The following table gathers calculated values of the ionisation energy and minimum direct gap for 14 sheets that contain molybdenum. All of them come from rVV10 calculations carried out in the unnamed plane-wave code.

| crystal | form | ionisation energy (eV) | minimum direct gap (eV) |
|---|---|---|---|
| WMoTe4 | single layer | 4.92 | 1.023 |
| MoTe2 | single layer | 5.01 | 1.032 |
| MoTe4Br | 2 layers | 5.12 | 0.858 |
| MoTeSe | single layer | 5.13 | 1.220 |
| WMoTe2S2 | single layer | 5.17 | 1.088 |
| WMoTe3S | 2 layers | 5.24 | 1.027 |
| Mo5Te2Se8 | single layer | 5.31 | 1.307 |
| WMoSe4 | single layer | 5.34 | 1.419 |
| MoSe2 | single layer | 5.45 | 1.397 |
| MoSeS | single layer | 5.71 | 1.504 |
| W2MoS6 | single layer | 5.94 | 1.692 |
| MoS2 | single layer | 6.07 | 1.625 |
| ZnMoO4 | 2 layers | 7.69 | 2.762 |
| MoO3 | single layer | 8.55 | 2.621 |

The ionisation energy is highest for MoO3 (8.55 eV) and lowest for WMoTe4 (4.92 eV). Crystals with a higher ionisation energy mostly show a larger minimum direct gap too, even if a few do not follow this pattern. A counterexample is provided by WMoTe3S and MoTeSe. With an ionisation energy of 5.24 eV, WMoTe3S lies above MoTeSe at 5.13 eV, but its minimum direct gap, at 1.027 eV, is smaller than the 1.220 eV found for MoTeSe. For the 7 crystals that contain tellurium, the ionisation energy averages 5.13 eV. The other crystals in the table average 6.39 eV.